Computed substitution energy and density of states near the Fermi level for molybdenum-doped crystals

Below are 9 molybdenum-doped crystals with their substitution energy and density of states near the Fermi level, calculated with PBE using VASP 6.6.1.

| crystal | crystal structure | defect | substitution energy (eV) | DOS within 0.4 eV of the Fermi level (states/eV per atom) |
|---|---|---|---|---|
| ZrHfCN | R3m | Mo-doped, cell of 28 atoms | 2.51 | 0.23 |
| IrWO4 | Cmmm | Mo-doped, cell of 24 atoms | -0.10 | 0.33 |
| HfTaNbC3 | I4mm | Mo-doped, cell of 30 atoms | 1.43 | 0.32 |
| HfFe2 | cubic Laves | Mo-doped, cell of 24 atoms | 0.72 | 0.85 |
| TaRe | Cmmm | Mo-doped, cell of 32 atoms | -0.07 | 0.55 |
| ZrTi3N4 | Cmmm | Mo-doped, cell of 32 atoms | 2.59 | 0.42 |
| HfTiC2 | Pmmn | Mo-doped, cell of 32 atoms | 1.28 | 0.23 |
| TiAu4 | I4/m | Mo-doped, cell of 30 atoms | 2.79 | 0.60 |
| Hf2Al4C5 | R-3m | Mo-doped, cell of 33 atoms | 2.29 | 0.19 |

- The substitution energy is highest for Mo-doped TiAu4 (2.79 eV) and lowest for Mo-doped IrWO4 (-0.10 eV).
- The substitution energy does not follow the density of states near the Fermi level in any clear way.
- Averaged over the 3 crystals that contain titanium, the substitution energy is 2.22 eV. For the others it is 1.13 eV.

Defect energies refer to neutral defects, with atoms exchanged with the pure elements.